The density and mean nearest-neighbour distance in this table were calculated for 19 crystals that contain antimony with PET-MAD-S 1.6. The calculations were run in UPET. The mean atomic mass follows from the formula, so it is not a calculated result.

```
crystal          structure  density (g/cm³)  mean atomic mass (u)  mean nearest-neighbour distance (Å)
GaNi2Sb             Pmn2_1              8.6                  77.2                                 2.43
GaSbAsP                R3m              4.4                  74.3                                 2.49
Al3BSb4               Amm2              4.5                  72.3                                 2.49
In2Ni3Cu3Sb2          Pmm2              8.6                  84.0                                 2.50
Ga2SbAs               Pmm2              5.4                  84.0                                 2.52
Ga2InSb2As              Cm              5.5                  95.5                                 2.57
Al2Ga2Sb3As           P3m1              4.8                  79.2                                 2.58
In5Sb2P3                Cm              5.2                  91.1                                 2.61
Na4VSbAs4             I222              3.5                  56.4                                 2.64
ScTaSbP              P-6m2              7.8                  94.7                                 2.64
Ge3Sb4                P31c              5.3                 100.7                                 2.67
Al5GaSb6              P3m1              4.4                  77.9                                 2.67
PtSb             rock salt             12.5                 158.4                                 2.76
MgAuSb        half-Heusler              8.4                 114.3                                 2.81
Sb4Te4SeS               Pm              5.7                 110.8                                 2.83
BiSbSe4              P-6m2              6.7                 107.8                                 2.90
MgZrSb2               R-3m              5.7                  89.8                                 2.96
Na2CuSbI6             P4/m              4.5                  99.3                                 3.00
BiSbTe3                R3m              7.3                 142.7                                 3.16
```

The mean nearest-neighbour distance is largest for BiSbTe3 and smallest for GaNi2Sb, with values of 3.16 Å and 2.43 Å. As a rule, though with some exceptions, the crystals with the higher mean atomic masses also have the larger mean nearest-neighbour distances. In2Ni3Cu3Sb2 goes against this trend. Its mean atomic mass is higher than that of Na4VSbAs4, 84.0 u against 56.4 u. Yet its mean nearest-neighbour distance is smaller, 2.50 Å against 2.64 Å. Calculations of this kind do not show whether all of these crystals can be made, and some of them exist only on paper.